**Results for crystals of space group P4/mmm that contain platinum: calculated degree of spin polarisation near the Fermi level, density and net spin moment per atom**

The 14 crystals of space group P4/mmm that contain platinum considered here were each calculated with PBEsol, using VASP 6.6.1, and their degree of spin polarisation near the Fermi level, density and net spin moment per atom are collected in the table.

| crystal | degree of spin polarisation (%) | density (g/cm³) | net moment per atom (μB) |
|---|---|---|---|
| Co2NiPt | 63.8 | 13.18 | 1.163 |
| Co2Pd5Pt | 59.8 | 12.77 | 0.744 |
| Fe5Co3Pt2 | 56.4 | 11.75 | 1.980 |
| Fe3Ni4Pt | 55.1 | 10.86 | 1.414 |
| AlNi6Pt | 54.0 | 10.58 | 0.256 |
| Fe5Co2PdPt2 | 52.8 | 11.99 | 1.819 |
| Co2NiPt4Ir | 48.0 | 17.66 | 0.527 |
| Fe5Ni3Pt2 | 48.0 | 11.78 | 1.599 |
| Co2PtSi3 | 41.3 | 9.44 | 0.136 |
| Fe4Ni3Pt | 34.9 | 10.77 | 1.587 |
| Mn5Ni2Pt3 | 29.8 | 12.14 | 2.137 |
| MnNi3Pt2 | 17.2 | 13.80 | 0.960 |
| Fe6PtGe | 10.1 | 10.58 | 1.707 |
| CoNi2PtMo4 | 4.2 | 11.82 | 0.133 |

With a degree of spin polarisation near the Fermi level of 63.8 %, Co2NiPt stands at the top of the set. CoNi2PtMo4 stands at the bottom, with 4.2 %. Taken across the table, degree of spin polarisation near the Fermi level and density vary without any evident pattern between them.